This table reports the distance to the site's neighbours, change in volume per atom and substitution energy of 7 tantalum-doped crystals that contain vanadium, calculated with PET-OMat-S using UPET.

```
crystal    crystal structure                      defect  mean distance to neighbours (Å)  change in volume (%)  substitution energy (eV)
HfV2             cubic Laves  Ta-doped, cell of 24 atoms                            3.024                  −0.9                      −0.3
V2CoNiSi2              P-4m2  Ta-doped, cell of 24 atoms                            2.621                   1.6                       0.0
ZrV2             cubic Laves  Ta-doped, cell of 24 atoms                            2.682                   1.6                       0.0
VFeCoGe                F-43m  Ta-doped, cell of 32 atoms                            2.538                   1.5                       0.2
Ti3VAl2C2               P3m1  Ta-doped, cell of 32 atoms                            2.143                   0.4                       0.3
VMoN2                  P-6m2  Ta-doped, cell of 36 atoms                            2.149                   1.4                       0.4
Hf5VC2N4                  Cm  Ta-doped, cell of 36 atoms                            2.241                  −0.1                       1.7
```

Moving to entries with a higher substitution energy, one usually finds that the distance to the site's neighbours is smaller. This does not hold for Ta-doped Hf5VC2N4 compared with Ta-doped Ti3VAl2C2. With a higher substitution energy, 1.7 eV versus 0.3 eV, Ta-doped Hf5VC2N4 nonetheless has a larger distance to the site's neighbours, 2.241 Å versus 2.143 Å. The lowest substitution energy is found for Ta-doped HfV2 (−0.3 eV), the highest substitution energy for Ta-doped Hf5VC2N4 (1.7 eV).

Only neutral defects are considered here, and the atoms involved are exchanged with the pure elements.